The following table gives 8 crystals of space group R32 together with their formation energy and maximum atomic spin moment, as obtained from PBEsol calculations run in VASP. The mean atomic mass, by contrast, is not a result of the calculations. It can be found from the formula.

| crystal | mean atomic mass (u) | formation energy (eV/atom) | max. spin moment of an atom (μB) |
|---|---|---|---|
| VMnO3 | 30.78 | −2.0198 | 4.00 |
| CrBiO3 | 61.79 | −1.4689 | 2.80 |
| NdAl2BO6 | 30.50 | −2.6825 | 2.80 |
| CaCeFe2O6 | 38.79 | −2.3273 | 2.52 |
| Cr6Sb5P | 79.31 | 0.0665 | 2.32 |
| Cr6As5P | 59.80 | −0.1977 | 2.15 |
| CoNi2Rh3 | 80.84 | 0.0696 | 1.95 |
| Fe4Se3S3 | 55.65 | −0.4412 | 0.65 |

As a rule, though not without exceptions, the crystals whose mean atomic mass is higher also have a higher formation energy. Look at CrBiO3 and Cr6As5P to see that the rule is not strict: CrBiO3 has a higher mean atomic mass (61.79 u against 59.80 u), but a lower formation energy (−1.4689 eV/atom against −0.1977 eV/atom).

If we separate out the 4 crystals that contain oxygen, their formation energy averages −2.1246 eV/atom, against −0.1257 eV/atom for the others. Of all the crystals in the table, CoNi2Rh3 has the highest formation energy, at 0.0696 eV/atom, and NdAl2BO6 the lowest formation energy, at −2.6825 eV/atom.